**The outward shift of the neighbours, maximum shift of a host atom, maximum atomic spin moment and defect formation energy of point defects in crystals that contain tellurium**

The table below lists the outward shift of the neighbours, maximum shift of a host atom, maximum atomic spin moment and defect formation energy of 12 point defects in crystals that contain tellurium, which we calculate with PBEsol in the unnamed code.

| crystal | crystal structure | defect | mean outward shift of neighbours (Å) | max. shift of a host atom (Å) | max. spin moment of an atom (μB) | defect formation energy (eV) |
|---|---|---|---|---|---|---|
| MnTe | NiAs type | Te vacancy, cell of 35 atoms | -0.630 | 1.708 | 3.832 | 2.12 |
| MnCdTe2 | Cm | Te vacancy (next to 1 Cd and 3 Mn), cell of 31 atoms | -0.403 | 1.281 | 4.215 | 3.13 |
| ZnIn2Te4 | I-4 | In vacancy (site 2 of 2), cell of 34 atoms | -0.659 | 1.015 | 0.185 | 2.26 |
| In2HgTe4 | I-4 | In vacancy (site 1 of 2), cell of 34 atoms | -0.742 | 0.931 | 0.111 | 2.46 |
| Ga2FeTe4 | P-42m | Te vacancy, cell of 27 atoms | -0.336 | 0.657 | 3.053 | 2.27 |
| ScSbTe2Se | – | Te-on-Sb antisite, sheet, cell of 35 atoms | 0.169 | 0.546 | 0.189 | 1.28 |
| Zn3TeO6 | R3 | Te vacancy, cell of 39 atoms | 0.226 | 0.439 | 0.521 | 11.38 |
| Na2Cu2TeO6 | C2/m | Na-on-Cu antisite, cell of 33 atoms | 0.234 | 0.299 | 0.535 | -1.59 |
| Fe2TeSO8F2 | C2 | O vacancy (site 3 of 4), cell of 27 atoms | -0.021 | 0.286 | 3.679 | 2.47 |
| WTe2 | – | W-on-Te antisite, sheet, cell of 36 atoms | 0.241 | 0.269 | 0.703 | 4.62 |
| MgMnTeO6 | P312 | O vacancy, cell of 26 atoms | 0.061 | 0.263 | 2.550 | 2.82 |
| SrRuTeO6 | P312 | O vacancy, cell of 26 atoms | -0.086 | 0.251 | 1.218 | 2.83 |

Across the table, the defect formation energy gives no clear indication of the maximum atomic spin moment. A close match in defect formation energy, 2.46 eV for the In vacancy in In2HgTe4 and 2.47 eV for the O vacancy in Fe2TeSO8F2, comes here with a clear gap in maximum atomic spin moment, 0.111 μB against 3.679 μB.